This table collects calculated interlayer binding energy, mean nearest-neighbour distance, minimum direct gap and layer spacing for 6 sheets that contain selenium, obtained with LDA in SIESTA 5.4.2.

| crystal | form | binding energy of the two layers (J/m²) | mean nearest-neighbour distance (Å) | minimum direct gap (eV) | layer spacing (Å) |
|---|---|---|---|---|---|
| Bi2TeSe2 | parallel, Se over Te | 0.331 | 2.9405 | 0.66 | 9.55 |
| MoSe2 | parallel, Se over Mo | 0.277 | 2.5271 | 1.53 | 6.40 |
| MoSeS | parallel, S over Se | 0.160 | 2.4344 | 1.16 | 6.83 |
| PtSe2 | parallel, Se over Se | 0.155 | 2.5140 | 1.03 | 6.21 |
| ZnSnSe2 | parallel, Se over Se | 0.143 | 2.5575 | 0.71 | 8.41 |
| Ga2TeSe | parallel, Te over Se | 0.092 | 2.4891 | 0.87 | 8.81 |

Of all entries, Bi2TeSe2 has the largest layer spacing (9.55 Å) and PtSe2 the smallest layer spacing (6.21 Å). A larger minimum direct gap mostly goes with a smaller layer spacing in this table. Compared with PtSe2, MoSe2 goes against the tendency. Its minimum direct gap is larger (1.53 eV against 1.03 eV), but its layer spacing is larger (6.40 Å against 6.21 Å).